The table covers 8 point defects in crystals that contain gallium. Its columns give the distance to the site's neighbours and change in volume per atom, as calculated with PBE+D3(BJ) in GPAW 26.7.0.

```
crystal      crystal structure                      defect  mean distance to neighbours (Å)  change in volume (%)
Ga3InTe2S2                P3m1  Sb-doped, cell of 32 atoms                           2.6698                −0.696
GaSbTeSe2                  R3m  Pb-doped, cell of 35 atoms                           3.0245                 0.498
Ga2TeSe                 P6_3mc  Sb-doped, cell of 32 atoms                           2.6128                 0.149
GaTlTeSe                 P-6m2  Sn-doped, cell of 32 atoms                           2.8014                 1.151
GaIn3Te2Se2               P3m1  Br-doped, cell of 32 atoms                           2.7755                 1.029
Ga2In2TeSe3               P3m1                    8.33% Cl                           2.7119                 0.301
Ga3InSe2S2                P3m1                      25% Sb                           2.7518                 2.619
GaIn3Se2S2                P3m1                    16.7% Ge                           2.4287                −0.810
```

The distance to the site's neighbours of Pb-doped GaSbTeSe2 is 3.0245 Å. This is the largest value in the table. The distance to the site's neighbours of GaIn3Se2S2 with 16.7% Ge is the smallest, at 2.4287 Å. Crystals with a larger distance to the site's neighbours mostly have a larger change in volume per atom as well.

Pb-doped GaSbTeSe2 goes against this tendency when set beside Ga3InSe2S2 with 25% Sb. Its distance to the site's neighbours is larger (3.0245 Å against 2.7518 Å). Its change in volume per atom is smaller (0.498 % against 2.619 %). The table holds 3 crystals that contain sulfur. The mean distance to the site's neighbours is 2.6168 Å for these and 2.7852 Å for the rest. A similar distance to the site's neighbours does not mean a similar change in volume per atom. Br-doped GaIn3Te2Se2 and Ga3InSe2S2 with 25% Sb have a distance to the site's neighbours of 2.7755 Å and 2.7518 Å, but a change in volume per atom of 1.029 % and 2.619 %.